Calculations with PW91 in SIESTA gave the band gap and electron affinity shown below for 7 films with (001) faces. The crystal structures were relaxed beforehand with a different method, PBE.

| crystal | crystal structure | film | band gap (eV) | electron affinity (eV) |
|---|---|---|---|---|
| LiAlO2(001) | P4_12_12 | 9.4 Å | 3.8 | 2.6 |
| ScN(001) | rock salt | 6.8 Å | 0.2 | 3.1 |
| ZnWO4(001) | P2/c | 10.0 Å | 3.2 | 4.4 |
| Ta3N5(001) | Cmcm | 5.2 Å | 0.7 | 4.4 |
| ZnP2O6(001) | C2/c | 7.1 Å | 2.1 | 4.6 |
| Nb3N5(001) | Cmcm | 5.2 Å | 0.4 | 4.8 |
| AgReO4(001) | I4_1/a | 8.7 Å | 2.4 | 5.0 |

The band gap does not follow the electron affinity in any clear way here. Averaged over the 4 crystals that contain oxygen, the band gap is 2.9 eV. Over the remaining crystals it is 0.4 eV.